Calculations with r2SCAN in the unnamed code gave the elastic constant C12, mean nearest-neighbour distance and Poisson's ratio of the 9 crystals of three elements listed here.

```
crystal           C12 (GPa)  mean nearest-neighbour distance (Å)  Poisson's ratio
Na3BiO4 (I-42m)        42.2                                2.115            0.363
ZnSnO3 (R32)          159.4                                2.026            0.347
ZrNbSi (P3m1)          76.9                                2.572            0.346
K2PdC2 (P-3m1)         18.4                                2.103            0.311
TiMoC (I-4m2)         114.8                                2.037            0.288
Al2RhMo (P4/mmm)       82.5                                2.643            0.278
TiAlRu (I4mm)         106.1                                2.611            0.273
Cs2SeBr6 (Fm-3m)        8.3                                2.875            0.257
AlGa5N6 (R3)          133.7                                1.921            0.255
```

A larger mean nearest-neighbour distance mostly went together with a lower elastic constant C12. Not every crystal followed this tendency. Al2RhMo, with a mean nearest-neighbour distance of 2.643 Å, had a larger mean nearest-neighbour distance than K2PdC2 (2.103 Å), yet its elastic constant C12 of 82.5 GPa was higher than the 18.4 GPa of K2PdC2. No crystal in the table exceeded Cs2SeBr6 in mean nearest-neighbour distance, which came to 2.875 Å, and none fell below AlGa5N6, at 1.921 Å.